## Films with (110) faces that contain phosphorus and their mean nearest-neighbour distance and surface energy

The table lists the mean nearest-neighbour distance and surface energy of 10 films with (110) faces that contain phosphorus. All values were calculated with PET-OMAD-S in UPET.

| crystal | crystal structure | film | mean nearest-neighbour distance (Å) | surface energy (J/m²) |
|---|---|---|---|---|
| YPbPSe(110) | P4/mmm | 11.8 Å | 2.8159 | 0.394 |
| YPbPS(110) | P4/mmm | 5.7 Å | 2.7247 | 0.462 |
| Li2GaPTe(110) | P4/mmm | 10.1 Å | 2.5311 | 0.326 |
| InP(110) | zinc blende | 6.3 Å | 2.5254 | 0.730 |
| TaP(110) | I4_1md | 4.7 Å | 2.4909 | 2.393 |
| NbP(110) | I4_1md | 4.7 Å | 2.4895 | 2.269 |
| GaInP2(110) | Pmn2_1 | 10.7 Å | 2.4083 | 0.982 |
| Ga2InP3(110) | Cmc2_1 | 7.8 Å | 2.3421 | 0.708 |
| AlP(110) | zinc blende | 5.8 Å | 2.3378 | 1.067 |
| Li3PSe2S2(110) | Fmm2 | 5.8 Å | 2.2066 | 0.280 |

The surface energy is highest for TaP(110) (2.393 J/m²). It is lowest for Li3PSe2S2(110) (0.280 J/m²). Compare the surface energy with the mean nearest-neighbour distance. No clear pattern connects the two in this table.